# Computed band gap, density and volume per atom for crystals that contain sulfur

The table collects the calculated band gap, density and volume per atom of 12 crystals that contain sulfur, obtained with PBE as implemented in the unnamed code.

| crystal | structure | band gap (eV) | density (g/cm³) | volume per atom (Å³) |
|---|---|---|---|---|
| MgCd2Se2S | I-4m2 | 1.274 | 4.4 | 27.51 |
| GeBiSbS4 | I-4m2 | 0.000 | 5.2 | 24.26 |
| KInP2S7 | C2 | 1.984 | 2.4 | 27.39 |
| BaHfSO2 | P4/mmm | 2.108 | 6.9 | 18.41 |
| Zn3CdSe2S2 | P3m1 | 0.719 | 4.7 | 23.24 |
| HfSn3S8 | I-42m | 0.000 | 4.9 | 22.24 |
| BaS | NiAs type | 2.419 | 4.2 | 33.39 |
| La2TiNiS6 | Fm-3m | 0.000 | 4.8 | 20.02 |
| Zn2TeS | P-4m2 | 0.892 | 4.9 | 24.60 |
| PtWSe2S2 | Imm2 | 0.000 | 7.5 | 22.15 |
| ZrHfS4 | P-4m2 | 0.830 | 5.3 | 20.70 |
| VWS4 | Cmmm | 0.000 | 5.5 | 18.14 |

Values of the density range from 2.4 g/cm³ for KInP2S7 to 7.5 g/cm³ for PtWSe2S2. In most cases, the density is lower where the volume per atom is larger. The tendency does not hold for GeBiSbS4 and La2TiNiS6. With a volume per atom of 24.26 Å³, GeBiSbS4 exceeds La2TiNiS6 (20.02 Å³), but its density, 5.2 g/cm³, is higher than that of La2TiNiS6, 4.8 g/cm³. Although GeBiSbS4 has the larger volume per atom, it is denser than La2TiNiS6. This is explained by the heavier atoms of GeBiSbS4, whose mean atomic mass is 75.94 u against 57.67 u for La2TiNiS6. Nearly matching volumes per atom (22.24 Å³ and 22.15 Å³) are found for HfSn3S8 and PtWSe2S2, yet their densities of 4.9 g/cm³ and 7.5 g/cm³ are clearly distinct.